Calculations with PET-OMat-S, run in UPET, provide the change in volume per atom and substitution energy of the 14 point defects in crystals that contain antimony in the table below.

| crystal | crystal structure | defect | change in volume (%) | substitution energy (eV) |
|---|---|---|---|---|
| Al2GaSb3 | P3m1 | P-doped, cell of 24 atoms | -2.710 | -0.28 |
| ScNiSb | half-Heusler | Si-doped, cell of 24 atoms | -1.709 | 0.47 |
| Al4SbAs2P | R3m | Ge-doped, cell of 32 atoms | -1.597 | 0.36 |
| SbO2 | C2/c | Se-doped, cell of 36 atoms | -0.785 | 3.11 |
| Ga2SbAs | R3m | Se-doped, cell of 32 atoms | -0.483 | -0.55 |
| InAlSb2 | R3m | Mg-doped, cell of 28 atoms | -0.480 | -0.02 |
| Al2SbAs | C222 | Si-doped, cell of 24 atoms | -0.457 | 1.25 |
| AlIn2Sb3 | P3m1 | Mg-doped, cell of 36 atoms | -0.457 | -0.01 |
| Ga6SbAs5 | P31m | Si-doped, cell of 36 atoms | -0.127 | 0.98 |
| Al5Ga2Sb2As5 | R3m | Zn-doped, cell of 42 atoms | -0.054 | 0.44 |
| Al3In3SbAs3P2 | P31m | Ga-doped, cell of 36 atoms | 0.084 | 0.31 |
| La2Sb2TeS | P4/nmm | Se-doped, cell of 24 atoms | 0.746 | 0.21 |
| AlGaIn3Sb5 | R3m | Pb-doped, cell of 40 atoms | 0.864 | 0.72 |
| AlGa2SbAs2 | P3m1 | Te-doped, cell of 24 atoms | 2.997 | 0.42 |

The substitution energy does not follow the change in volume per atom in any clear way here. Of all entries, Te-doped AlGa2SbAs2 has the largest change in volume per atom, at 2.997 %, and P-doped Al2GaSb3 the smallest change in volume per atom, at -2.710 %.

The calculations treat the defects as neutral and take the pure elements as the source and sink of exchanged atoms.